For 13 films with (11-20) faces, the mean nearest-neighbour distance and density of states near the Fermi level were calculated with PBE. The calculations were run in VASP, and the results are collected in the table.

```
crystal         crystal structure    film  mean nearest-neighbour distance (Å)  DOS within 0.2 eV of the Fermi level (states/eV per atom)
Ir(11-20)                     hcp   5.5 Å                                2.625                                                        1.7
IrRu(11-20)                  R-3m   6.8 Å                                2.595                                                        1.4
CoAg(11-20)                  R-3m   8.1 Å                                2.506                                                        1.1
FeNi(11-20)                  R-3m   3.8 Å                                2.377                                                        1.1
TiTaSi2(11-20)               R-3m   5.4 Å                                2.503                                                        0.9
TaAl(11-20)               WC type   7.3 Å                                2.772                                                        0.7
TiMoCS(11-20)               P-6m2   8.0 Å                                2.154                                                        0.6
AlNiCu2(11-20)               P3m1   6.7 Å                                2.436                                                        0.6
Al3NiCu(11-20)               P3m1   4.1 Å                                2.450                                                        0.5
LuAuGe(11-20)              P6_3mc   4.4 Å                                2.769                                                        0.4
CdHg(11-20)                  R-3m   7.1 Å                                3.030                                                        0.3
TaSiC2(11-20)                P3m1   6.4 Å                                1.897                                                        0.3
Hg(11-20)                  P6/mmm  11.2 Å                                3.286                                                        0.2
```

The highest density of states near the Fermi level in the table is found for Ir(11-20) (1.7 states/eV per atom), the lowest for Hg(11-20) (0.2 states/eV per atom). In this table, density of states near the Fermi level and mean nearest-neighbour distance do not appear to be related in any clear way.